The following table reports calculated values of the Debye temperature, bulk modulus and density of states near the Fermi level for 12 crystals that contain germanium, obtained at the GFN1-xTB level in tblite 0.8.0.

```
crystal            elastic Debye temperature (K)  bulk modulus (GPa)  DOS within 0.2 eV of the Fermi level (states/eV per atom)
Si3Ge3SnC (Cm)                            369.63                94.7                                                        0.1
GeSnC8 (R3m)                              741.54               281.2                                                        0.4
TaSi3Ge3C (P3m1)                          322.41                90.8                                                        0.4
Si4Ge3C (P-43m)                           440.39                99.6                                                        0.1
NbSi3Ge3C (R3m)                           231.45                43.8                                                        1.6
Ge3C (P-4m2)                              376.72                95.6                                                        0.1
TaSi3Ge4 (Amm2)                           228.00                77.2                                                        0.8
Si3Ge2PbC2 (Cmm2)                         376.47               105.0                                                        0.3
Si4Ge5Sn (R3m)                            327.28                71.7                                                        0.1
Ge7Sn (P-43m)                             273.88                69.5                                                        0.0
NbSi3Ge2C2 (Cm)                           383.78                94.1                                                        0.8
Ge9Sn (Imm2)                              281.86                69.2                                                        0.0
```

In most of these crystals a higher bulk modulus is matched by a higher Debye temperature, although this holds as a tendency rather than a rule. One pair that goes against it is TaSi3Ge4 and Ge9Sn. Although TaSi3Ge4 has the higher bulk modulus, 77.2 GPa compared with 69.2 GPa, its Debye temperature of 228.00 K is lower than the 281.86 K of Ge9Sn. Averaged over the 8 crystals that contain carbon, the Debye temperature is 405.30 K, while the other crystals average 277.75 K.